Listed below are 8 point defects in crystals that contain sulfur with their maximum gap near the Fermi level, defect formation energy and maximum shift of a host atom, as obtained from r2SCAN calculations in the unnamed code.

| crystal | crystal structure | defect | max. gap near the Fermi level (eV) | defect formation energy (eV) | max. shift of a host atom (Å) |
|---|---|---|---|---|---|
| ZnS | R3m | S vacancy (site 5 of 5), cell of 29 atoms | 2.452 | 2.1 | 0.507 |
| MgZnCd2S4 | Pm | Cd-on-Zn antisite, cell of 32 atoms | 2.227 | 0.2 | 0.179 |
| Li2S | antifluorite | S vacancy, cell of 47 atoms | 2.188 | 5.3 | 0.006 |
| WMoS4 | – | W-on-Mo antisite, sheet, cell of 36 atoms | 1.745 | 0.2 | 0.006 |
| Pb7TeSe5S | R3m | Pb vacancy (site 5 of 7), cell of 41 atoms | 0.850 | 2.4 | 0.134 |
| Au2SnS3 | Cc | S-on-Au antisite (site 1 of 2), cell of 36 atoms | 0.661 | 1.5 | 1.646 |
| SiS | – | S vacancy, sheet, cell of 47 atoms | 0.528 | 1.3 | 0.389 |
| Mg2SnS3 | Immm | S vacancy (site 2 of 2), cell of 29 atoms | 0.496 | 3.4 | 0.462 |

No clear relation between maximum shift of a host atom and maximum gap near the Fermi level is seen in this table.

The defects are neutral. Their energies refer to atoms exchanged with the pure elements.